# Worked example: surface energy and mean nearest-neighbour distance for films that contain indium

The surface energy and mean nearest-neighbour distance of 12 films that contain indium are given below. These values come from calculations with PET-OMat-S in UPET 0.3.1.

| crystal | crystal structure | film | surface energy (J/m²) | mean nearest-neighbour distance (Å) |
|---|---|---|---|---|
| ZnInAgTe3(010) | Cm | 8.9 Å | 0.20 | 2.696 |
| InTl(11-20) | R-3m | 8.7 Å | 0.29 | 3.313 |
| In2SbP(11-20) | P3m1 | 6.6 Å | 0.35 | 2.636 |
| GaInAsP(11-20) | P3m1 | 4.1 Å | 0.42 | 2.405 |
| AlIn4As3P2(11-20) | R3m | 8.5 Å | 0.47 | 2.543 |
| Ga2InP3(11-20) | P3m1 | 3.9 Å | 0.50 | 2.353 |
| In3As2P(11-20) | P3m1 | 6.4 Å | 0.51 | 2.618 |
| Mg5In(10-10) | P-62m | 19.2 Å | 0.66 | 3.121 |
| YInAg(110) | I4mm | 7.4 Å | 0.66 | 3.004 |
| AlInP2(11-20) | R3m | 8.1 Å | 0.67 | 2.404 |
| InPd2Sb(100) | Pmn2_1 | 3.9 Å | 0.69 | 2.646 |
| LuInCu2(110) | Heusler | 9.1 Å | 1.16 | 2.788 |

For InTl(11-20) the mean nearest-neighbour distance is 3.313 Å, the largest value in the table. For Ga2InP3(11-20) it is 2.353 Å, the smallest value. Sorting by the mean nearest-neighbour distance does not put the surface energy in any clear order. The two quantities appear unrelated here.